### Effective electron mass and minimum direct gap for a set of crystals that contain sodium

This table holds calculated effective electron mass and minimum direct gap for 6 crystals that contain sodium. The method is optB88-vdW, the program VASP 6.6.1. These calculations use structures previously relaxed with r2SCAN. Mean atomic masses are taken from the formulas, not from the calculations.

| crystal | electron mass (mₑ) | mean atomic mass (u) | minimum direct gap (eV) |
|---|---|---|---|
| Rb2NaInF6 (Fm-3m) | 0.58 | 42 | 5.6 |
| K3NaSe2O6 (P-3) | 1.36 | 33 | 4.7 |
| K3NaTe2O6 (P-3) | 1.20 | 41 | 3.9 |
| Na2CuPS4 (I-4) | 0.32 | 34 | 2.3 |
| Na2GaInS4 (I-4) | 0.28 | 45 | 2.2 |
| NaAuC2N2 (R-3) | 0.24 | 45 | 1.5 |

As a rule, where the minimum direct gap is larger, the effective electron mass is larger too. Rb2NaInF6 and K3NaSe2O6 run against this: Rb2NaInF6 has the larger minimum direct gap (5.6 eV against 4.7 eV), yet its effective electron mass is smaller (0.58 mₑ against 1.36 mₑ).